We calculated the densities of states near the Fermi level for 13 crystals of space group R3m and collected the results in the table below. The method was LDA, and the program was FLEUR. The structures used here came from an earlier relaxation with r2SCAN. The mean atomic mass in the table was not a result of the calculations. It followed directly from the chemical formula.

| crystal | mean atomic mass (u) | DOS within 0.2 eV of the Fermi level (states/eV per atom) |
|---|---|---|
| LaLuBiSb | 161.2 | 0.16 |
| SiSn2Pb | 118.2 | 0.14 |
| HfTiTa2Si4 | 87.6 | 0.61 |
| TiWMoC2 | 70.3 | 0.70 |
| TiNbWC2 | 69.7 | 0.39 |
| VWCS | 69.7 | 0.72 |
| GaInAsN | 68.4 | 0.10 |
| HfTiNb2Si4 | 65.6 | 0.64 |
| HfTiCN | 63.1 | 0.31 |
| BiFeO3 | 62.6 | 0.86 |
| TiVWC2 | 61.3 | 0.46 |
| Ti4WC2N3 | 44.1 | 0.42 |
| V2AlC | 35.2 | 0.54 |

We looked for a trend between the mean atomic mass and the density of states near the Fermi level and did not find one in this table.